Calculations with PBEsol, performed in FLEUR, provide the minimum direct gaps of the 12 crystals of space group Cm shown below. The calculations start from structures previously relaxed with PBE. Values of the mean atomic mass come from the chemical formula alone and are not outputs of the calculations.

```
crystal      minimum direct gap (eV)  mean atomic mass (u)
SiGeN2O                         3.67                 28.95
AlGa3O6                         2.40                 33.21
AlGa2InO6                       1.67                 37.72
Ga5InN6                         1.06                 45.62
ScInN2                          1.42                 46.95
Y2ScInN4                        1.31                 49.20
Y5GaN6                          0.97                 49.86
Hf2Pt2SeS7                      0.77                 87.54
Ge2SnTe3                        0.39                107.80
Ge2Bi2Te5                       0.38                133.47
CdPb4Te2Se3                     0.63                143.33
Hg2Pb2Te3Se                     0.56                159.67
```

Across the table, the mean atomic mass is usually lower where the minimum direct gap is larger. The tendency does not hold for CdPb4Te2Se3 and Ge2SnTe3: CdPb4Te2Se3 has the larger minimum direct gap of the two, 0.63 eV against 0.39 eV, but its mean atomic mass, 143.33 u, is higher than that of Ge2SnTe3, 107.80 u. The largest minimum direct gap belongs to SiGeN2O (3.67 eV), the smallest to Ge2Bi2Te5 (0.38 eV). Averaged over the 3 crystals that contain oxygen, the minimum direct gap is 2.58 eV. The remaining crystals give a mean of 0.83 eV.